The elastic constant C44, longitudinal speed of sound and density given here for 9 crystals that contain antimony are computed values. They come from PBE calculations carried out with VASP.

| crystal | C44 (GPa) | longitudinal speed of sound (km/s) | density (g/cm³) |
|---|---|---|---|
| VFeSb (half-Heusler) | 45.21 | 5.6 | 7.82 |
| Ba2LaSbO6 (Fm-3m) | 38.73 | 5.5 | 6.28 |
| Al3SbAs2 (P3m1) | 30.88 | 5.3 | 3.80 |
| Ga4SbAs2P (P-42m) | 47.28 | 4.7 | 4.93 |
| Al4InSb5 (R3m) | 23.37 | 4.3 | 4.40 |
| Ga5SbAs2P2 (R3m) | 34.22 | 4.1 | 4.77 |
| LaSb2As3 (P-6m2) | 42.02 | 4.0 | 6.26 |
| KMgSb (P4/nmm) | 11.32 | 3.6 | 3.14 |
| Li3SbTe4 (P-43m) | 2.53 | 1.7 | 3.40 |

Of all crystals listed, Ga4SbAs2P has the highest elastic constant C44 (47.28 GPa). Li3SbTe4 has the lowest elastic constant C44 (2.53 GPa). The density generally increases with the elastic constant C44. This holds for most, though not necessarily all, of the crystals. Ga4SbAs2P and Ba2LaSbO6 run against this trend. Ga4SbAs2P has the higher elastic constant C44 (47.28 GPa against 38.73 GPa). Yet its density is lower, at 4.93 g/cm³ against 6.28 g/cm³. The mean elastic constant C44 is 38.60 GPa for the 4 crystals that contain arsenic. It is 24.23 GPa for all other crystals listed.

Measured volumes are usually slightly smaller than those from PBE. The calculated densities are correspondingly slightly lower than measured ones.